**Calculated density of states near the Fermi level and Fermi velocity for crystals that contain indium**

The density of states near the Fermi level and Fermi velocity below were calculated for 8 crystals that contain indium with PBEsol, using FLEUR. The mean atomic mass is not a calculated result but follows from the formula.

```
crystal,structure,DOS within 0.2 eV of the Fermi level (states/eV per atom),mean atomic mass (u),mean Fermi velocity (×10⁵ m/s)
InAu,R-3m,0.357,156,12.6
Li2InAu,F-43m,0.302,81,10.7
InSb,R-3m,0.618,118,10.1
ZnInAs,half-Heusler,0.323,85,8.4
InPdSn2,P-3m1,0.406,115,7.3
LaInN2,P4/mmm,0.343,70,3.0
AgInTe2,P3m1,0.174,119,2.9
InCuO2,P-6m2,0.553,53,2.3
```

No clear trend connects density of states near the Fermi level with mean atomic mass in this table. At 0.618 states/eV per atom, the density of states near the Fermi level of InSb is the highest in the table. At 0.174 states/eV per atom, that of AgInTe2 is the lowest.